For 11 films with (10-10) faces, the surface energy and mean nearest-neighbour distance given here come from PET-MAD-S 1.6 calculations run in UPET.

\begin{tabular}{lrrrr}
\hline
crystal & crystal structure & film & surface energy (J/m²) & mean nearest-neighbour distance (Å) \\
\hline
Nb2N3(10-10) & P-3m1 & 10.4 Å & 2.48 & 1.82 \\
Ti2NbCN2(10-10) & P-3m1 & 5.3 Å & 2.90 & 1.98 \\
TiMoN2(10-10) & P-3m1 & 4.9 Å & 1.95 & 2.04 \\
Zr2CN(10-10) & R-3m & 5.7 Å & 3.31 & 2.10 \\
Pd2Si(10-10) & P-62m & 16.8 Å & 1.63 & 2.44 \\
CdSe(10-10) & wurtzite & 14.9 Å & 0.33 & 2.61 \\
PdSb(10-10) & NiAs type & 14.1 Å & 0.70 & 2.71 \\
PdTe(10-10) & NiAs type & 7.2 Å & 0.39 & 2.74 \\
InSb(10-10) & wurtzite & 4.0 Å & 0.34 & 2.80 \\
Al(10-10) & hcp & 12.3 Å & 0.96 & 2.81 \\
K2HgAs(10-10) & P6\_3/mmc & 9.0 Å & 0.15 & 3.11 \\
\hline
\end{tabular}

The surface energy tends to run against the mean nearest-neighbour distance: a larger mean nearest-neighbour distance usually comes with a lower surface energy. Compare Al(10-10) with CdSe(10-10): the mean nearest-neighbour distance is 2.81 Å against 2.61 Å, while the surface energy is 0.96 J/m² against 0.33 J/m², so the surface energy of Al(10-10) is higher despite its larger mean nearest-neighbour distance. Zr2CN(10-10) and Nb2N3(10-10) likewise break the trend. The mean nearest-neighbour distance of Zr2CN(10-10) is larger, at 2.10 Å compared with 1.82 Å, whereas its surface energy is higher: 3.31 J/m² against 2.48 J/m² for Nb2N3(10-10).